This exercise uses 16 crystals with the fcc structure. Their shear modulus and elastic constant C12 come from calculations with SevenNet-l3i5 in SevenNet.

```
crystal,shear modulus (GPa),C12 (GPa)
Sr,6.76,7.95
Ca,7.19,12.68
Ti,8.15,108.87
Au,9.85,131.46
Th,20.68,44.90
Ag,21.59,84.26
Cu,40.26,141.78
Tc,53.77,266.15
Pt,56.76,224.05
Co,63.02,83.32
Fe,68.83,114.59
Ni,85.90,183.30
Ru,91.81,280.92
Re,96.86,324.63
Rh,102.08,229.46
Ir,122.67,300.47
```

The shear modulus and the elastic constant C12 mostly rise together. A crystal with a higher shear modulus usually has a higher elastic constant C12. The trend has exceptions. One is Co. Its shear modulus is 63.02 GPa, above the 9.85 GPa of Au. But its elastic constant C12, 83.32 GPa, is lower than the 131.46 GPa of Au. The elastic constant C12 ranges from 7.95 GPa for Sr to 324.63 GPa for Re.